The table below gives the volume per atom, formation energy and density of 10 crystals of space group P3m1, calculated with r2SCAN in the unnamed plane-wave code.

| crystal | volume per atom (Å³) | formation energy (eV/atom) | density (g/cm³) |
|---|---|---|---|
| La2HSeSF | 19.75 | -2.60 | 5.729 |
| TiAlCN | 11.02 | -0.97 | 3.799 |
| Al2AgAuS4 | 18.26 | -0.78 | 5.537 |
| Al6SbAs4P | 23.49 | -0.55 | 3.619 |
| ZnCd3Te4 | 33.58 | -0.55 | 5.644 |
| Ga6SbAs5 | 23.73 | -0.40 | 5.335 |
| Si5SnC6 | 11.23 | -0.07 | 4.080 |
| WSi2C3 | 11.18 | 0.06 | 6.830 |
| Ag2AuSn | 19.53 | 0.10 | 11.296 |
| Si5Ge5C2 | 18.05 | 0.39 | 4.045 |

- Of all the crystals listed, Si5Ge5C2 has the highest formation energy (0.39 eV/atom) and La2HSeSF the lowest (-2.60 eV/atom).
- In this table there is no clear relation between density and formation energy.
- The mean formation energy is 0.13 eV/atom for the 3 crystals that contain silicon and -0.82 eV/atom for all the others.